The density of states near the Fermi level and work function shown below for 16 films with (100) faces were calculated with PW91, with every run done in SIESTA. The crystal structures used here had been relaxed beforehand with PBEsol.

\begin{tabular}{lrrrr}
\hline
crystal & crystal structure & film & DOS within 0.2 eV of the Fermi level (states/eV per atom) & work function (eV) \\
\hline
CaGa(100) & Cmcm & 3.9 Å & 0.45 & 1.44 \\
BaSrRuO4(100) & I4mm & 3.9 Å & 0.70 & 2.35 \\
Ta2NbC3(100) & C2/m & 6.7 Å & 0.30 & 3.25 \\
ZrHfSi2(100) & Pmn2\_1 & 7.5 Å & 0.44 & 3.36 \\
BaRh2AsP(100) & I4mm & 7.9 Å & 0.34 & 3.52 \\
LaNi2Ge2(100) & I4/mmm & 4.2 Å & 0.89 & 3.67 \\
V2Ga5(100) & P4/mbm & 13.3 Å & 0.65 & 4.08 \\
InNi2Bi(100) & Pmn2\_1 & 6.0 Å & 0.70 & 4.21 \\
Al3Cu4(100) & C2/m & 4.2 Å & 0.39 & 4.26 \\
NiCu2Sn(100) & Pmmn & 4.3 Å & 0.67 & 4.41 \\
WP2(100) & C2/m & 14.8 Å & 0.40 & 4.54 \\
CoPtSi2(100) & Pmn2\_1 & 10.3 Å & 0.38 & 4.65 \\
CoPtSiGe(100) & Pmn2\_1 & 3.5 Å & 0.62 & 4.67 \\
NiPtSiGe(100) & Pmn2\_1 & 7.0 Å & 0.46 & 4.67 \\
Si3C(100) & Pmn2\_1 & 8.4 Å & 0.17 & 4.71 \\
FeNi3(100) & Pmmn & 6.0 Å & 1.15 & 4.93 \\
\hline
\end{tabular}

- The density of states near the Fermi level ranges from 0.17 states/eV per atom for Si3C(100) to 1.15 states/eV per atom for FeNi3(100).
- Set against the density of states near the Fermi level, the work function of these crystals shows no evident trend.
- Averaged over the 5 crystals that contain nickel, the density of states near the Fermi level is 0.77 states/eV per atom. For the remaining crystals the mean is 0.44 states/eV per atom.